### Table of volume per atom and Young's modulus for crystals that contain silicon

The following table covers 20 crystals that contain silicon and gives their volume per atom and Young's modulus as calculated with SevenNet-0+D3(BJ) in SevenNet 0.13.0.

```
crystal               volume per atom (Å³)  Young's modulus (GPa)
HfSi5N8 (F-43m)                       9.16                 283.73
Be2SiSnN4 (Aem2)                      9.54                 271.00
Ti2SiGeO8 (Imm2)                      9.59                 297.34
In4Si3GeO14 (R-3m)                   10.01                 225.76
Mg2HfSiO6 (R3)                       10.05                 220.46
HfTi2SiO8 (C2/m)                     10.25                 277.39
ScTaSi2O8 (I-4m2)                    10.49                 255.03
SiGeSn2O8 (Pm)                       10.53                 270.45
HfSi2SnO8 (I-4m2)                    10.89                 248.05
Y4HfSi3O14 (R-3m)                    10.90                 263.31
Hf4SiGeSn2O16 (Pmmm)                 11.51                 247.79
Zr2HfSiO8 (C2/m)                     11.59                 231.50
LaTaSi2O8 (I-4m2)                    11.86                 172.96
LuScSi2O7 (C2)                       12.02                 169.84
In2SiGeO7 (Cm)                       12.70                 128.31
SiCO4 (F-43m)                        13.61                 178.81
Ru4SiGe3 (R3)                        13.67                 112.35
SiSnN2O (Cc)                         15.12                 107.18
Ti2Si3SnO12 (P1)                     15.39                  38.32
TiSiO4 (F-43m)                       20.75                  67.02
```

In general, where the volume per atom is larger, the Young's modulus is lower. The trend fails for Y4HfSi3O14 against In4Si3GeO14: Y4HfSi3O14 leads in volume per atom (10.90 Å³ against 10.01 Å³), but its Young's modulus is higher (263.31 GPa against 225.76 GPa).